**Maximum atomic spin moment and outward shift of the neighbours of point defects in crystals that contain zinc**

This table covers 12 point defects in crystals that contain zinc. For each crystal it gives the maximum atomic spin moment and outward shift of the neighbours. The values come from calculations with PBE in VASP.

```
crystal    crystal structure                                                                                 defect  max. spin moment of an atom (μB)  mean outward shift of neighbours (Å)
MgZnO2                   R3m                                                           Mg vacancy, cell of 27 atoms                             0.305                                  0.24
Zn2SnO4               spinel                                                           Sn vacancy, cell of 27 atoms                             0.604                                  0.24
MgZnSn2O6                 R3                                             Sn vacancy (site 1 of 2), cell of 39 atoms                             0.476                                  0.24
MgZn3O4                 Pmm2                                             Zn vacancy (site 2 of 2), cell of 31 atoms                             0.252                                  0.21
MgZn2O3                 P3m1  Zn vacancy (site 2 of 2), +0.75% biaxial strain in the (0001) plane, cell of 23 atoms                             0.369                                  0.20
ZnIn2O4               spinel                                                           In vacancy, cell of 27 atoms                             0.371                                  0.19
MgZn5O6                   Cm                                             Zn vacancy (site 4 of 5), cell of 23 atoms                             0.335                                  0.18
Mg3ZnO4                 Cmmm                                             Mg vacancy (site 2 of 2), cell of 31 atoms                             0.214                                  0.15
Mg3Zn2O5                C2/m                                                           Zn vacancy, cell of 29 atoms                             0.205                                  0.13
ZnCdSnO4                Pmma                                                           Zn vacancy, cell of 27 atoms                             0.434                                  0.09
ZnCoO3                   R-3                                                    Co-on-Zn antisite, cell of 40 atoms                             2.594                                 -0.12
MnZn               CsCl type                                                           Zn vacancy, cell of 31 atoms                             3.485                                 -0.12
```

There is no clear link between the maximum atomic spin moment and the outward shift of the neighbours in this set. The maximum atomic spin moment ranges from 0.205 μB for the Zn vacancy in Mg3Zn2O5 to 3.485 μB for the Zn vacancy in MnZn.